In this round I calculated band gap and electron affinity for 9 films that contain lead using VASP 6.6.1 with HSE06, and I list the values here. All structures were relaxed beforehand with PBEsol, and I kept them fixed for the calculations reported here.

```
crystal             crystal structure                     film  band gap (eV)  electron affinity (eV)
Ca6Pb4S5F10(11-20)                  –  10 Å, Pb at the surface          3.138                   2.332
PbSnS2(110)                    P4/mmm                   11.8 Å          1.538                   2.920
Pb2SeS(110)                      P4mm                   12.3 Å          1.653                   3.069
SnPb2Se3(11-20)                 P-3m1                    4.3 Å          1.823                   3.165
PbS(11-20)                  NiAs type                    8.1 Å          1.457                   3.302
SnPbTeS(11-20)                    R3m                    6.5 Å          0.688                   3.892
CdPbTe2(11-20)                   R-3m                    8.8 Å          1.125                   3.923
Sn2PbSe2S(10-10)                P-3m1                    3.6 Å          0.696                   4.099
SrPbTe2(110)                        –   9 Å, Pb at the surface          1.216                   4.146
```

Broadly, a crystal with a larger band gap has a smaller electron affinity in these results. The trend does not hold for SrPbTe2(110) and SnPbTeS(11-20). Although the band gap of SrPbTe2(110) is larger (1.216 eV compared with 0.688 eV), its electron affinity of 4.146 eV is larger than the 3.892 eV of SnPbTeS(11-20). I also found SnPb2Se3(11-20) and PbSnS2(110) to go against the trend. The band gap of SnPb2Se3(11-20) is larger, at 1.823 eV compared with 1.538 eV for PbSnS2(110), but its electron affinity is larger, at 3.165 eV against 2.920 eV. The electron affinity ranges from 2.332 eV for Ca6Pb4S5F10(11-20) to 4.146 eV for SrPbTe2(110).